**Calculated density and volume per atom for crystals of two elements**

For 17 crystals of two elements, the density and volume per atom were calculated with PBE in VASP 6.6.1, and the results are collected below. Only the mean atomic mass is not a calculated result. It is obtained from the formula.

```
crystal             density (g/cm³)  mean atomic mass (u)  volume per atom (Å³)
AsO (zinc blende)              4.58                 45.46                 16.50
BC7 (P3m1)                     3.32                 11.86                  5.93
HgO (CsCl type)               12.96                108.29                 13.88
RbCu3 (Cu3Au type)             5.56                 69.03                 20.63
RuW3 (Cu3Au type)             17.23                163.15                 15.72
PtC (wurtzite)                13.07                103.55                 13.15
Al3W (ReO3 type)               3.60                 66.20                 30.51
LiH2 (I4/m)                    0.44                  2.99                 11.33
Si5O (P-62m)                   2.62                 26.07                 16.49
SnO3 (Pm-3n)                   7.35                 41.68                  9.42
Mg3C (P6_3/mcm)                1.92                 21.23                 18.39
SnO (rock salt)                6.71                 67.35                 16.67
PdBi (rock salt)              11.14                157.70                 23.50
GeN (C222_1)                   5.12                 43.32                 14.05
Y4Os (Im-3m)                   5.93                109.17                 30.56
TeO (C2/c)                     6.70                 71.80                 17.79
Zn2Sb3 (R-3c)                  6.47                 99.21                 25.46
```

Among these crystals, LiH2 has the lowest density, 0.44 g/cm³, and RuW3 the highest, 17.23 g/cm³. The density and the mean atomic mass largely go together: a higher density usually comes with a higher mean atomic mass. Not every pair fits, however. Compared with RbCu3, SnO3 has the higher density, 7.35 g/cm³ against 5.56 g/cm³, and still its mean atomic mass of 41.68 u is lower than the 69.03 u of RbCu3. Although the atoms of RbCu3 are heavier, it is the less dense of the two, because they take up more room: 20.63 Å³ per atom against 9.42 Å³ for SnO3. Since density is the mean atomic mass divided by the volume per atom, the larger volume outweighs the heavier mass.